Here you will find 9 point defects in crystals that contain sulfur, each with its change in volume per atom and distance to the site's neighbours as calculated in VASP at the PBE+D3(BJ) level.

```
crystal    crystal structure                                               defect  change in volume (%)  mean distance to neighbours (Å)
TaNbSe2S2               P3m1                                               25% As                  -0.2                             2.73
ZrSnS4                  P3m1                                             4.17% As                  -0.6                             2.68
PtSeS                   P2/m                                             12.5% Sb                   1.4                             2.64
TiMoS4                 P-6m2                                               25% Cl                   1.5                             2.55
W3MoSe6S2               P3m1                                             4.17% As                  -0.3                             2.54
SnSeS                 P2_1/m                                               25% Al                  -6.8                             2.53
Mo4TeS7                   Pm                                             12.5% Re                  -1.0                             2.50
GaInS2                 P-3m1  12.5% Zn, +0.75% biaxial strain in the (0001) plane                  -1.2                             2.43
Pd3P2S8                P-3m1                           Si-doped, cell of 26 atoms                  -2.2                             2.14
```

As a rule, the distance to the site's neighbours and the change in volume per atom go up together here, though not in every case. It does not hold for TaNbSe2S2 with 25% As and TiMoS4 with 25% Cl. Here the crystal with the larger distance to the site's neighbours, TaNbSe2S2 with 25% As (2.73 Å against 2.55 Å), is also the one whose change in volume per atom is smaller (-0.2 % against 1.5 %). The 4 crystals that contain selenium have a mean distance to the site's neighbours of 2.61 Å, the others one of 2.46 Å.